Results for crystals of two elements: density, elastic constant C44 and Young's modulus

The following 13 crystals of two elements are shown with density, elastic constant C44 and Young's modulus. The calculations used PBE and were run in VASP.

```
crystal	structure	density (g/cm³)	C44 (GPa)	Young's modulus (GPa)
ZnCl2	I-42d	2.633	8.03	12.3
Rb2S	antifluorite	2.803	6.18	19.5
PtGe	CsCl type	13.681	5.01	22.8
PrCd3	Fm-3m	7.959	24.53	41.1
Bi3Sb5	R3m	7.568	22.02	50.9
BaS	rock salt	4.181	18.90	62.1
SiPb	zinc blende	6.293	32.48	62.6
LuMg	CsCl type	6.401	48.29	64.6
ZnSe	zinc blende	5.071	36.71	69.9
LiAl3	I4/mmm	2.227	32.43	89.6
Y2O3	P-3m1	5.451	77.19	116.7
Si3Ge	P-4m2	3.080	71.43	143.9
Ru2W	P-3m1	14.327	57.43	225.0
```

The elastic constant C44 and the Young's modulus tend to go together. A higher elastic constant C44 usually comes with a higher Young's modulus. ZnCl2 and PtGe go against this. The elastic constant C44 of ZnCl2 is higher, 8.03 GPa against 5.01 GPa. Yet its Young's modulus is lower, 12.3 GPa against 22.8 GPa. Of these crystals, Y2O3 has the highest elastic constant C44, at 77.19 GPa. PtGe has the lowest elastic constant C44, at 5.01 GPa.